### Results for point defects in crystals that contain oxygen: maximum atomic spin moment and gap between filled and empty levels

For 8 point defects in crystals that contain oxygen, the maximum atomic spin moment and gap between filled and empty levels were calculated with rSCAN, using GPAW 26.7.0. The results are given in the table below. The crystal structures had been relaxed with PBE before these calculations.

| crystal | crystal structure | defect | max. spin moment of an atom (μB) | gap between filled and empty levels (eV) |
|---|---|---|---|---|
| SiO2 | I-42d | Al-doped, +1% biaxial strain in the (001) plane, cell of 24 atoms | 0.1 | 0.00 |
| MgZnO2 | P3m1 | 16.7% N, +0.8% biaxial strain in the (0001) plane | 0.2 | 0.00 |
| Hf2GeO6 | C222 | 16.7% N | 0.3 | 0.94 |
| SrTi2PbO6 | Pmm2 | 16.7% N | 0.3 | 0.79 |
| Ta2O5 | Cmmm | 20% N | 0.3 | 0.77 |
| GaAgO2 | P6_3/mmc | 25% N | 0.3 | 0.00 |
| TaInO4 | P2/c | Ta vacancy, cell of 23 atoms | 0.6 | 0.02 |
| KSrVO4 | Pnma | Y-doped, cell of 28 atoms | 0.6 | 0.00 |

Knowing the maximum atomic spin moment of a crystal in this table gives no clear indication of its gap between filled and empty levels.